This table holds calculated density of states near the Fermi level, degree of spin polarisation near the Fermi level and net spin moment per atom for 10 crystals of three elements. The calculations used r2SCAN+rVV10 as implemented in VASP. Before these calculations, each structure was relaxed with PBEsol. The mean atomic mass requires no calculation beyond the formula.

| crystal | DOS within 0.2 eV of the Fermi level (states/eV per atom) | mean atomic mass (u) | degree of spin polarisation (%) | net moment per atom (μB) |
|---|---|---|---|---|
| Zn2CrAu (P4/mmm) | 0.3 | 95 | 25 | 0.935 |
| Zn2CoAu (P4/mmm) | 0.4 | 97 | 34 | 0.278 |
| LaFeO3 (R-3c) | 0.3 | 49 | 42 | 0.806 |
| MnAlFe2 (Heusler) | 1.1 | 48 | 42 | 1.603 |
| CaMnSi (P4/nmm) | 0.6 | 41 | 47 | 0.765 |
| LuYFe4 (F-43m) | 0.8 | 81 | 57 | 1.215 |
| FeCoNi2 (R3m) | 0.9 | 58 | 69 | 1.569 |
| Zn2CuO3 (I-4m2) | 0.3 | 40 | 97 | 0.167 |
| ScTiO3 (R3c) | 0.2 | 28 | 98 | 0.201 |
| Li2CrSe2 (P-4m2) | 0.4 | 45 | 100 | 0.800 |

In most cases, the degree of spin polarisation near the Fermi level is lower where the mean atomic mass is higher. Compare LuYFe4 and MnAlFe2: mean atomic mass 81 u against 48 u, degree of spin polarisation near the Fermi level 57 % against 42 %. Despite the higher mean atomic mass, LuYFe4 has the higher degree of spin polarisation near the Fermi level. Mean degree of spin polarisation near the Fermi level: 79 % for the 3 crystals that contain oxygen, 53 % for the rest. Of all entries, Li2CrSe2 shows the highest degree of spin polarisation near the Fermi level (100 %) and Zn2CrAu the lowest degree of spin polarisation near the Fermi level (25 %).